### Films with (010) faces: density of states near the Fermi level and work function

This table records the density of states near the Fermi level and work function obtained for 11 films with (010) faces. All values were calculated with revPBE in GPAW. The geometries had been relaxed with a different method, PBE, prior to these calculations.

```
crystal	crystal structure	film	DOS within 0.2 eV of the Fermi level (states/eV per atom)	work function (eV)
TiSi(010)	Cmmm	12.5 Å	0.679	3.4
TiMoGe2(010)	P-6m2	9.1 Å	0.867	3.8
TiAlAs(010)	Fdd2	6.7 Å	0.894	3.9
VSi(010)	Amm2	6.0 Å	0.702	3.9
YCoC2(010)	Amm2	11.3 Å	0.392	4.0
HfTiSi2(010)	P2_1/m	3.7 Å	0.705	4.1
NbIrGe(010)	Pnma	5.9 Å	0.818	4.5
VPt2(010)	Immm	5.7 Å	1.466	4.5
TiTa3(010)	Cmmm	9.3 Å	1.769	4.6
PdPtSi2(010)	Pmc2_1	12.2 Å	0.442	4.7
Zn2CrTe3(010)	Imm2	19.8 Å	0.446	4.7
```

The highest density of states near the Fermi level was found for TiTa3(010), at 1.769 states/eV per atom. The lowest density of states near the Fermi level belonged to YCoC2(010), at 0.392 states/eV per atom. The density of states near the Fermi level showed no clear dependence on work function across the table.